Listed are 8 crystals of space group I-42m and their mean nearest-neighbour distance and band gap. The calculations used PBEsol and were carried out in Quantum ESPRESSO.

```
crystal    mean nearest-neighbour distance (Å)  band gap (eV)
Li3NbO8                                   1.67            2.5
K3TaO8                                    1.84            3.2
LiHf2SbO6                                 2.14            1.8
ZnAu2SiS4                                 2.26            0.3
ZnAu2GeS4                                 2.33            0.0
Pt4TeS3                                   2.35            0.3
ZnAu2SnS4                                 2.39            0.0
W3P                                       2.46            0.0
```

Of the crystals listed, 3 contain oxygen. Their mean band gap is 2.5 eV, while the remaining crystals average 0.1 eV. The mean nearest-neighbour distance mostly runs against the band gap. A larger band gap usually comes with a smaller mean nearest-neighbour distance. K3TaO8 and Li3NbO8 go against this. Although K3TaO8 has the larger band gap of the two (3.2 eV and 2.5 eV), its mean nearest-neighbour distance of 1.84 Å is larger than the 1.67 Å of Li3NbO8.